Crystals that contain magnesium: calculated effective electron mass and minimum direct gap

Using VASP, I obtained the effective electron mass and minimum direct gap of 15 crystals that contain magnesium at the mBJ level. These calculated values are listed in the table. For the geometries, I used structures relaxed beforehand with a different method, PBEsol. The mean atomic mass follows from the formula and does not depend on the calculations.

```
crystal             electron mass (mₑ)  minimum direct gap (eV)  mean atomic mass (u)
MgZnFeH6 (F-43m)                  1.10                    3.149                  16.8
Mg2Zn3CdO6 (P3m1)                 0.56                    1.637                  37.8
Ca2MgSO6 (Fm-3m)                  0.55                    4.575                  23.3
MgZn4CdO6 (P3m1)                  0.49                    1.631                  41.2
MgGeN2 (R-3m)                     0.45                    4.185                  31.2
Mg2HfTiO6 (P4/mmm)                0.43                    3.633                  37.1
Mg2ZrSnO6 (Fm-3m)                 0.41                    3.228                  35.5
Mg3ZnGe2O8 (R-3m)                 0.39                    4.222                  29.4
Mg2SiGeN4 (Pc)                    0.35                    4.954                  25.7
MgZnCdS3 (P3m1)                   0.32                    2.663                  49.7
MgZn2CdS4 (P3m1)                  0.29                    3.360                  49.5
MgZnHgS3 (P3m1)                   0.28                    2.010                  64.4
MgZn2SeS2 (P3m1)                  0.26                    3.286                  49.7
MgZn2Se2S (I-4m2)                 0.25                    3.414                  57.5
MgZn2TeSe2 (P3m1)                 0.23                    2.092                  73.4
```

I observe a general tendency for the mean atomic mass to be lower in crystals whose effective electron mass is larger, with some exceptions. This does not hold for Mg2Zn3CdO6 and Mg2SiGeN4. Although Mg2Zn3CdO6 has the larger effective electron mass (0.56 mₑ against 0.35 mₑ), its mean atomic mass (37.8 u) is higher than that of Mg2SiGeN4 (25.7 u). The comparison of MgZn4CdO6 with Mg3ZnGe2O8 runs against the tendency too: the effective electron mass is larger for MgZn4CdO6 (0.49 mₑ) than for Mg3ZnGe2O8 (0.39 mₑ), but the mean atomic mass of MgZn4CdO6 (41.2 u) is higher than the 29.4 u I calculate for Mg3ZnGe2O8.